**Table of effective hole mass and band gap for crystals that contain lithium**

SIESTA 5.4.2 was used with PW91 to calculate the effective hole mass and band gap of the 9 crystals that contain lithium tabulated below. Before these calculations, all geometries had been optimised using PBE. Please note that the mean atomic mass is fixed by the formula alone and is not one of the calculated quantities.

| crystal | hole mass (mₑ) | mean atomic mass (u) | band gap (eV) |
|---|---|---|---|
| Li2V3MnO8 (R3m) | 2.44 | 25.0 | 0.31 |
| NaLiNb2O6 (R3) | 2.84 | 31.2 | 3.13 |
| Li2TaNbO6 (C2/c) | 1.64 | 38.4 | 3.77 |
| Li2TaNbO6 (R3) | 1.80 | 38.4 | 4.04 |
| Li2NbBiO6 (R3) | 2.26 | 41.2 | 1.44 |
| Li2TaSbO6 (R-3) | 2.31 | 41.3 | 2.74 |
| Li2HfWO6 (R3) | 2.32 | 47.2 | 3.00 |
| SrLi4Se2Br2 (P4/mmm) | 0.86 | 48.1 | 2.73 |
| Li2AgAuPd2O4 (Pmm2) | 0.49 | 59.6 | 0.31 |

On the whole, effective hole mass and mean atomic mass move in opposite directions: where the effective hole mass is larger, the mean atomic mass tends to be lower. Li2HfWO6 and Li2TaNbO6 (C2/c) go against this tendency. The effective hole mass of Li2HfWO6 is larger (2.32 mₑ compared with 1.64 mₑ), but its mean atomic mass, at 47.2 u, is higher than the 38.4 u of Li2TaNbO6 (C2/c). A further case is Li2TaSbO6, whose effective hole mass (2.31 mₑ) is larger than that of Li2TaNbO6 (R3) (1.80 mₑ) but whose mean atomic mass (41.3 u) is higher than that of Li2TaNbO6 (R3) (38.4 u). The values of effective hole mass span from 0.49 mₑ (Li2AgAuPd2O4) up to 2.84 mₑ (NaLiNb2O6).

Whether each of these crystals can be made is not shown by the calculations, and some of them exist only on paper.